Summary of density of states near the Fermi level and defect formation energy across point defects in crystals that contain antimony

For 14 point defects in crystals that contain antimony, the table lists density of states near the Fermi level and defect formation energy. These are calculated values, obtained with PBEsol in Quantum ESPRESSO.

| crystal | crystal structure | defect | DOS within 0.4 eV of the Fermi level (states/eV per atom) | defect formation energy (eV) |
|---|---|---|---|---|
| SrCu2Sb2 | P4/nmm | Sr interstitial, cell of 31 atoms | 0.28 | 2.9 |
| GaInSbN | R3m | Ga interstitial, cell of 29 atoms | 0.28 | 1.4 |
| MnNiSb | half-Heusler | Sb vacancy, cell of 23 atoms | 0.41 | 4.2 |
| PdSb2 | Pa-3 | Sb interstitial, cell of 25 atoms | 0.40 | 3.8 |
| HfTiCuSb3 | Pmm2 | H interstitial, cell of 25 atoms | 0.56 | −0.6 |
| PtSb2 | Pa-3 | Pt vacancy, cell of 23 atoms | 0.37 | 3.2 |
| In3Bi2Sb | Pmm2 | In interstitial, cell of 25 atoms | 0.38 | 1.0 |
| Li4Ag2BiSb | P4/nmm | Bi-on-Sb antisite, cell of 32 atoms | 0.17 | 0.3 |
| AlInSbN | R3m | In vacancy, cell of 27 atoms | 0.19 | 1.0 |
| GeSb2Te4 | R-3m | Te vacancy (next to 3 Sb and 3 Te), cell of 27 atoms | 0.52 | 0.7 |
| Ga3Sb2P | P3m1 | Sb vacancy (site 2 of 2), cell of 23 atoms | 0.17 | 2.3 |
| Pt7Sb | Fm-3m | Pt-on-Sb antisite, cell of 32 atoms | 1.19 | 0.3 |
| CaCuSb | P6_3/mmc | Ca vacancy, cell of 23 atoms | 0.38 | 3.3 |
| TiSb2 | I4/mcm | Ti interstitial, cell of 25 atoms | 0.59 | 3.0 |

There is no obvious link between the defect formation energy and the density of states near the Fermi level here. The defects are all neutral, and their energies refer to atoms exchanged with the pure elements.